Using GPAW with WC, the band gaps were calculated for 9 crystals that contain gallium, and the results are collected below. The geometries were not optimised in these runs but taken from relaxations performed with PBEsol. Mean atomic mass is included as a quantity fixed by the formula, independent of the calculations.

```
crystal            band gap (eV)  mean atomic mass (u)
Ba2TaGaO6 (Fm-3m)           3.91                  62.1
Zn2Al3GaO8 (R-3m)           3.54                  29.2
AlGa5N6 (R3)                2.34                  38.3
Ga5InN6 (Cm)                1.22                  45.6
GaInHgS4 (Aem2)             0.72                  73.3
ScGaN2 (P-3m1)              0.47                  35.7
AlGaFe4B4 (Cmmm)            0.00                  36.3
Ga3InSbAs3 (Cm)             0.00                  83.8
Ga2PN (P3m1)                0.00                  46.1
```

Within this set, the band gap shows no consistent dependence on the mean atomic mass.